### Crystals with the half-Heusler structure that contain silicon: computed lattice parameter a, Young's modulus, density of states near the Fermi level and transverse speed of sound

Here are the calculated lattice parameter a, Young's modulus, density of states near the Fermi level and transverse speed of sound for 10 crystals with the half-Heusler structure that contain silicon, obtained with PBEsol in the unnamed code.

```
crystal   a (Å)  Young's modulus (GPa)  DOS within 0.2 eV of the Fermi level (states/eV per atom)  transverse speed of sound (km/s)
VRuSi    5.6573                 106.46                                                       1.48                             2.390
VNiSi    5.4203                 210.79                                                       1.32                             3.743
NbRuSi   5.8551                 150.97                                                       1.18                             2.735
NiMoSi   5.5401                 126.76                                                       1.09                             2.525
NbNiSi   5.6143                 204.90                                                       0.92                             3.389
VPtSi    5.6803                 124.87                                                       0.85                             2.131
TaNiSi   5.6106                 210.56                                                       0.72                             2.807
CoPtSi   5.4498                 212.30                                                       0.49                             2.616
PtRhSi   5.6013                 227.19                                                       0.32                             2.624
PtIrSi   5.6214                 261.08                                                       0.29                             2.511
```

As a tendency, a higher density of states near the Fermi level goes with a lower Young's modulus. VNiSi and VPtSi go against this. The density of states near the Fermi level of VNiSi is higher (1.32 states/eV per atom against 0.85 states/eV per atom), but its Young's modulus is higher (210.79 GPa against 124.87 GPa).

Averaged over the 4 crystals that contain platinum, the density of states near the Fermi level is 0.49 states/eV per atom, against 1.12 states/eV per atom for the rest. Down one group, with the rest of the formula fixed, the density of states near the Fermi level falls at each step: VNiSi 1.32 states/eV per atom, NbNiSi 0.92 states/eV per atom, TaNiSi 0.72 states/eV per atom. VRuSi has the highest density of states near the Fermi level in the table (1.48 states/eV per atom). The lowest density of states near the Fermi level belongs to PtIrSi (0.29 states/eV per atom).